## Table of minimum direct gaps: crystals that contain selenium

Calculations with SCAN in VASP give the minimum direct gaps of the 15 crystals that contain selenium collected in the table. The geometries were not relaxed with the method used here but beforehand with PBEsol. The mean atomic mass needs no calculation of this kind, since it follows from the formula alone.

```
crystal     structure  minimum direct gap (eV)  mean atomic mass (u)
GeSn2Te2Se       P3m1                     0.22                107.37
Pb2SeS           R-3m                     0.48                131.36
Cd2HgSeS2        Imm2                     0.57                 94.75
Sn4Se3S5           Cm                     0.74                 72.67
In2CdSe4       spinel                     0.81                 93.99
WSe3           P4/mbm                     0.82                105.19
Zn2HgSeS2        Imm2                     0.95                 79.07
MnSe        NiAs type                     1.10                 66.95
ZnIn2Se4         Aem2                     1.31                 87.27
ZnCd2SeS2        Imm2                     1.56                 72.22
ScZn2Se3F       P-6m2                     1.61                 61.66
Bi2SeO2        I4/mmm                     1.75                105.79
MgZnAl4Se8      F-43m                     2.22                 59.24
MgAl2Se2S2     I4_1md                     2.23                 42.90
Mg2CrSeO8        Amm2                     2.84                 25.63
```

By and large, the minimum direct gap falls as the mean atomic mass rises in this table, so that a higher mean atomic mass usually means a smaller minimum direct gap. An exception is Bi2SeO2: its mean atomic mass is higher than that of Sn4Se3S5 (105.79 u against 72.67 u), yet its minimum direct gap is larger (1.75 eV against 0.74 eV). Among the crystals listed, 3 contain magnesium. Their minimum direct gap averages 2.43 eV, compared with 0.99 eV for the others.